**Calculation of volume per atom and density for crystals of three elements**

The volume per atom and density of 17 crystals of three elements have been calculated with PBEsol+D4, using GPAW. The results are collected in the following table. It should be kept in mind that the mean atomic mass is given by the formula alone.

\begin{tabular}{lrrr}
\hline
crystal & mean atomic mass (u) & volume per atom (Å³) & density (g/cm³) \\
\hline
BiTeBr (P3m1) & 138.8 & 32.5 & 7.1 \\
PtTeSe (P3m1) & 133.9 & 21.1 & 10.5 \\
CsSnI3 (cubic perovskite) & 126.5 & 44.6 & 4.7 \\
TaSeS (P3m1) & 97.3 & 19.1 & 8.5 \\
Cd2SeS (P3m1) & 84.0 & 25.8 & 5.4 \\
GaInAs2 (P-4m2) & 83.6 & 25.0 & 5.6 \\
ZrSiTe (P4/nmm) & 82.3 & 20.7 & 6.6 \\
BaPbO3 (cubic perovskite) & 78.5 & 15.5 & 8.4 \\
SnSeS (P3m1) & 76.6 & 23.0 & 5.5 \\
BaTaO3 (cubic perovskite) & 73.3 & 13.5 & 9.0 \\
PbZrO3 (cubic perovskite) & 69.3 & 14.0 & 8.2 \\
Zn2SeS (P-4m2) & 60.4 & 20.3 & 4.9 \\
ZrSiS (P4/nmm) & 50.5 & 16.3 & 5.1 \\
BaTiO3 (P4mm) & 46.6 & 12.6 & 6.2 \\
ZrTiN2 (P4/mmm) & 41.8 & 10.5 & 6.6 \\
KAlO3 (cubic perovskite) & 22.8 & 11.0 & 3.5 \\
MgAl2C2 (P-3m1) & 20.5 & 11.3 & 3.0 \\
\hline
\end{tabular}

Where the volume per atom is larger, the mean atomic mass is mostly higher too. An exception is found in SnSeS and TaSeS: the volume per atom of SnSeS is larger (23.0 Å³ against 19.1 Å³), yet its mean atomic mass is lower (76.6 u against 97.3 u). A deviation of the same kind is observed for Cd2SeS relative to PtTeSe. The volume per atom of Cd2SeS is larger, at 25.8 Å³ against 21.1 Å³, but a lower mean atomic mass is obtained for it (84.0 u against 133.9 u). Although PtTeSe and ZrSiTe have almost equal volumes per atom (21.1 Å³ and 20.7 Å³), their mean atomic masses are clearly different, at 133.9 u and 82.3 u. Among the crystals, 5 contain oxygen. Their mean volume per atom is 13.3 Å³, against 22.5 Å³ for the remainder. For CsSnI3 a volume per atom of 44.6 Å³ was obtained, the largest in the set, and for ZrTiN2 one of 10.5 Å³, the smallest.